The table lists the density of states near the Fermi level and maximum atomic spin moment of 8 point defects in crystals that contain platinum. All values were calculated with LDA (VWN) in FLEUR. These calculations start from structures relaxed with PBEsol.

```json
[
  {"crystal": "Fe2Ni3Pt3", "crystal structure": "P4mm", "defect": "16.7% Au", "DOS within 0.4 eV of the Fermi level (states/eV per atom)": 1.049, "max. spin moment of an atom (μB)": 2.978},
  {"crystal": "FeNiPt", "crystal structure": "P3m1", "defect": "25% Ga", "DOS within 0.4 eV of the Fermi level (states/eV per atom)": 1.027, "max. spin moment of an atom (μB)": 2.615},
  {"crystal": "CoNiPt2", "crystal structure": "Cmmm", "defect": "25% Fe", "DOS within 0.4 eV of the Fermi level (states/eV per atom)": 1.308, "max. spin moment of an atom (μB)": 2.930},
  {"crystal": "FeNi6Pt", "crystal structure": "Fm-3m", "defect": "Cu-doped, cell of 32 atoms", "DOS within 0.4 eV of the Fermi level (states/eV per atom)": 1.219, "max. spin moment of an atom (μB)": 2.920},
  {"crystal": "NiCu3Pt", "crystal structure": "R3m", "defect": "8.33% Mn", "DOS within 0.4 eV of the Fermi level (states/eV per atom)": 0.822, "max. spin moment of an atom (μB)": 3.485},
  {"crystal": "Fe3Ni8Pt", "crystal structure": "Pmmm", "defect": "12.5% Co", "DOS within 0.4 eV of the Fermi level (states/eV per atom)": 0.915, "max. spin moment of an atom (μB)": 2.813},
  {"crystal": "Co2Pt3Ir", "crystal structure": "P-3m1", "defect": "16.7% Pd", "DOS within 0.4 eV of the Fermi level (states/eV per atom)": 1.262, "max. spin moment of an atom (μB)": 1.866},
  {"crystal": "Nb3Pt", "crystal structure": "Pm-3n", "defect": "25% Fe", "DOS within 0.4 eV of the Fermi level (states/eV per atom)": 0.952, "max. spin moment of an atom (μB)": 0.001}
]
```

For these crystals, knowing the density of states near the Fermi level does not help to guess the maximum atomic spin moment. No crystal in the table has a maximum atomic spin moment above that of NiCu3Pt with 8.33% Mn, which is 3.485 μB. No crystal has one below that of Nb3Pt with 25% Fe, which is 0.001 μB.